The following table gives Young's modulus and formation energy for 12 crystals that contain lutetium, as calculated by MACE 0.3.16 at the MACE-MPA-0 level.

```
crystal     structure  Young's modulus (GPa)  formation energy (eV/atom)
LuYO3              Cm                  145.6                      -3.701
LuYSc2O6           Pm                  159.2                      -3.683
LuScO3           R-3c                  151.1                      -3.553
LuScZr2O7        Imma                  206.8                      -3.462
LuYSi2O7         C2/m                  165.8                      -3.425
LuScTa2O8          C2                  168.1                      -3.378
LuScTaNbO8         P2                  160.5                      -3.328
LuNbO4         Pmc2_1                  166.3                      -3.192
LuB3O6             C2                   65.0                      -2.931
LuSc2InN4        P2/m                  328.3                      -1.404
CeLu2H9         P-3m1                  153.5                      -0.612
LuVIn            Fmm2                   70.9                       0.070
```

Among the crystals listed, formation energy is highest for LuVIn and lowest for LuYO3, with 0.070 eV/atom and -3.701 eV/atom respectively. There is no evident relation between Young's modulus and formation energy among these crystals. LuScO3 and CeLu2H9 have nearly the same Young's modulus (151.1 GPa and 153.5 GPa) but clearly different formation energy (-3.553 eV/atom and -0.612 eV/atom). For the 9 entries that contain oxygen, the mean formation energy is -3.406 eV/atom. It is -0.649 eV/atom for all other entries.